The following values of distance to the site's neighbours and maximum gap near the Fermi level were obtained by calculation for 8 point defects in crystals that contain oxygen. All calculations used r2SCAN+D3(BJ)-ATM as implemented in the unnamed code.

```
crystal    crystal structure                      defect  mean distance to neighbours (Å)  max. gap near the Fermi level (eV)
Sr3SiO                  Imma  Sn-doped, cell of 40 atoms                            3.603                                 0.4
GaAgO2                Pna2_1  Ge-doped, cell of 32 atoms                            1.762                                 0.6
ZnO                 wurtzite   N-doped, cell of 36 atoms                            1.934                                 1.0
CdSnO3                  Pnma                      25% Bi                            2.195                                 1.1
Y2O3                    Ia-3  Se-doped, cell of 40 atoms                            2.674                                 3.6
CaMoO4                I4_1/a   W-doped, cell of 48 atoms                            1.787                                 3.8
CaTa4O11              P6_322  Nb-doped, cell of 32 atoms                            1.990                                 3.9
La2MgGeO6                R-3  Al-doped, cell of 40 atoms                            1.899                                 4.8
```

The values of the distance to the site's neighbours and of the maximum gap near the Fermi level appear unrelated in this table. Ge-doped GaAgO2 and W-doped CaMoO4 have nearly the same distance to the site's neighbours (1.762 Å and 1.787 Å) but clearly different values of maximum gap near the Fermi level (0.6 eV and 3.8 eV). The distance to the site's neighbours ranges from 1.762 Å for Ge-doped GaAgO2 to 3.603 Å for Sn-doped Sr3SiO.